# Comparison of band gaps across crystals of space group P-4m2

For 8 crystals of space group P-4m2, the band gaps were calculated with PW91 in ABINIT. The results follow. Prior to the calculations, each structure was relaxed using PBEsol. Unlike the other columns, the mean atomic mass requires no calculation, only the formula.

```
crystal  band gap (eV)  mean atomic mass (u)
YGaN2             0.48                    47
ScTaO4            2.63                    48
ZrHfO4            4.30                    56
YTaO4             2.44                    56
MgZnTe2           1.61                    86
ZrHfSe4           0.28                    98
ZnSnTe2           0.00                   110
ZnPbTe2           0.22                   132
```

At the two ends of the range in band gap stand ZrHfO4, with 4.30 eV, and ZnSnTe2, with 0.00 eV. Crystals with a higher mean atomic mass tend to have a smaller band gap. ZrHfO4 and YGaN2 depart from this. ZrHfO4 has the higher mean atomic mass (56 u against 47 u), yet its band gap is larger (4.30 eV against 0.48 eV). The 3 crystals that contain oxygen have a mean band gap of 3.12 eV, against 0.52 eV for the others.